Calculated electron affinity, mean nearest-neighbour distance and ionisation energy for films with (11-20) faces that contain antimony

The 13 films with (11-20) faces that contain antimony in this table are compared by electron affinity, mean nearest-neighbour distance and ionisation energy. The calculations used PBE and were run in Quantum ESPRESSO.

| crystal | crystal structure | film | electron affinity (eV) | mean nearest-neighbour distance (Å) | ionisation energy (eV) |
|---|---|---|---|---|---|
| Ga5BiSb4(11-20) | R3m | 6.6 Å | 4.4 | 2.6967 | 4.5 |
| PbSb2O6(11-20) | P-31m | 10.8 Å | 4.9 | 2.0362 | 7.2 |
| In3Sb2P(11-20) | P3m1 | 6.8 Å | 4.3 | 2.7189 | 4.8 |
| Na3Li3Sb2(11-20) | P3m1 | 7.6 Å | 2.7 | 2.9277 | 3.3 |
| In6BiSb3As2(11-20) | – | 7 Å, As at the surface | 4.3 | 2.8030 | 4.7 |
| SrCaCu2Sb2(11-20) | P-3m1 | 4.5 Å | 3.0 | 2.6894 | 4.0 |
| AlInSbP(11-20) | P3m1 | 6.4 Å | 4.6 | 2.5139 | 4.9 |
| CaZrSb2(11-20) | R-3m | 8.4 Å | 3.9 | 2.9111 | 4.0 |
| Ga2BiSb(11-20) | R3m | 8.9 Å | 4.0 | 2.7097 | 4.3 |
| In2SbP(11-20) | P3m1 | 4.4 Å | 3.6 | 2.5937 | 5.2 |
| BaHfBiSb(11-20) | R3m | 8.8 Å | 3.4 | 3.0019 | 3.5 |
| GaInSbAs(11-20) | R3m | 4.4 Å | 3.8 | 2.5620 | 5.0 |
| AlGa3Sb2As2(11-20) | P3m1 | 10.5 Å | 4.0 | 2.5200 | 4.8 |

BaHfBiSb(11-20) has the largest mean nearest-neighbour distance in the table (3.0019 Å). The smallest mean nearest-neighbour distance is found for PbSb2O6(11-20) (2.0362 Å). In most of the table, where the mean nearest-neighbour distance is larger, the ionisation energy is lower. In6BiSb3As2(11-20) and SrCaCu2Sb2(11-20) run against this tendency. Although the mean nearest-neighbour distance of In6BiSb3As2(11-20) is larger, 2.8030 Å as against 2.6894 Å, its ionisation energy (4.7 eV) is higher than that of SrCaCu2Sb2(11-20) (4.0 eV).